Crystals that contain oxygen: calculated transverse speed of sound and elastic constant C33

We report the transverse speed of sound and elastic constant C33 of 9 crystals that contain oxygen. Every value results from a calculation with PBE in the unnamed code.

<table>
<tr><th>crystal</th><th>structure</th><th>transverse speed of sound (km/s)</th><th>C33 (GPa)</th></tr>
<tr><td>CsInWMoO8</td><td>P3m1</td><td>1.8</td><td>16.77</td></tr>
<tr><td>CdCO3</td><td>R-3c</td><td>2.6</td><td>93.92</td></tr>
<tr><td>TiO2</td><td>P3_121</td><td>2.6</td><td>95.47</td></tr>
<tr><td>ZnCdGe2O6</td><td>R3</td><td>2.7</td><td>69.52</td></tr>
<tr><td>Zr2SiGeO8</td><td>I-4</td><td>4.0</td><td>282.74</td></tr>
<tr><td>MgCoO3</td><td>R-3</td><td>4.3</td><td>252.72</td></tr>
<tr><td>Na2TaNbO6</td><td>P4/m</td><td>4.4</td><td>434.82</td></tr>
<tr><td>MgMnO3</td><td>R-3</td><td>4.6</td><td>263.66</td></tr>
<tr><td>CaHfAl2O6</td><td>P4/mmm</td><td>4.6</td><td>357.08</td></tr>
</table>

- The table spans elastic constant C33 values between 16.77 GPa, for CsInWMoO8, and 434.82 GPa, for Na2TaNbO6.
- A higher transverse speed of sound mostly goes with a higher elastic constant C33 in this set.
- ZnCdGe2O6 and TiO2 illustrate a departure: the transverse speed of sound is 2.7 km/s for ZnCdGe2O6 and 2.6 km/s for TiO2, but the elastic constant C33 of ZnCdGe2O6 (69.52 GPa) is lower than that of TiO2 (95.47 GPa).